## Tabulated distance to the site's neighbours and change in volume per atom of point defects in crystals that contain sulfur

The following table contains calculated values of the distance to the site's neighbours and change in volume per atom for 12 point defects in crystals that contain sulfur. The calculations were performed in VASP with PBEsol.

```
crystal      crystal structure                                           defect  mean distance to neighbours (Å)  change in volume (%)
CdZnS2                    P3m1                                         5.56% As                             2.42                  0.78
In2CS                      R3m                                           25% As                             2.58                  8.23
Ag2S                      Cmcm  12.5% As, −1% biaxial strain in the (001) plane                             2.62                  0.57
Mg2Zn4Se3S3               P3m1                       Cu-doped, cell of 36 atoms                             2.33                 -0.70
CdS                   wurtzite                                           25% Sb                             2.80                  0.39
CuAgS                     Pnma                                          12.5% P                             2.33                  0.52
ZnHgSeS                   P3m1                       Cu-doped, cell of 36 atoms                             2.37                 -0.80
CsCSN                     Pnma                        B-doped, cell of 32 atoms                             1.32                 -0.08
Te4S5                       P1                                           25% Sb                             2.50                 -4.73
ZnS                     P6_3mc                                         6.25% In                             2.57                  2.91
SnPbSeS                   Pmm2                                          12.5% P                             2.88                 -0.72
NiS                  NiAs type                                         8.33% Cr                             2.43                  0.81
```

From these data, no systematic connection between distance to the site's neighbours and change in volume per atom can be identified.